Crystals of space group Cm: minimum direct gap and effective hole mass

Calculations with LDA in CP2K 2026.2 give the minimum direct gap and effective hole mass shown here. The set holds 17 crystals of space group Cm. The calculations do not give the mean atomic mass. It follows directly from the formula.

```
crystal      mean atomic mass (u)  minimum direct gap (eV)  hole mass (mₑ)
Mg2GeSnO4                    38.0                      1.8            1.14
AlGaBN3                      24.9                      2.4            0.83
Mo4Se5S3                     72.9                      1.4            0.81
AlGa2InSe6                   75.5                      1.0            0.80
Mg2SeS                       39.9                      2.6            0.60
Ga3AlN4                      36.5                      2.5            0.51
Mg2ZnCdSeS3                  50.2                      1.8            0.43
B3AsP2                       28.2                      1.4            0.35
ScIn2BN4                     42.7                      0.7            0.31
Al5GaSb2P4                   47.7                      0.7            0.28
Si11Ge                       31.8                      0.6            0.26
Al2GaIn2P5                   50.8                      1.5            0.25
Zn5HgTe6                    107.8                      1.0            0.16
GaIn2P3                      65.4                      0.6            0.14
AlIn3As2P2                   72.9                      0.5            0.10
AlGaInAs3                    72.7                      0.5            0.10
AlGa2In2As5                  77.1                      0.3            0.06
```

Crystals with a larger minimum direct gap mostly have a larger effective hole mass as well. The trend is not strict. One exception is Mg2SeS compared with Mg2GeSnO4. The minimum direct gap of Mg2SeS is larger (2.6 eV against 1.8 eV). Its effective hole mass, 0.60 mₑ, is still smaller than the 1.14 mₑ of Mg2GeSnO4. Mg2GeSnO4 has the largest effective hole mass in the table, at 1.14 mₑ. AlGa2In2As5 has the smallest effective hole mass, at 0.06 mₑ. Of the crystals listed, 3 contain magnesium. On average their effective hole mass is 0.72 mₑ, against 0.35 mₑ for the rest.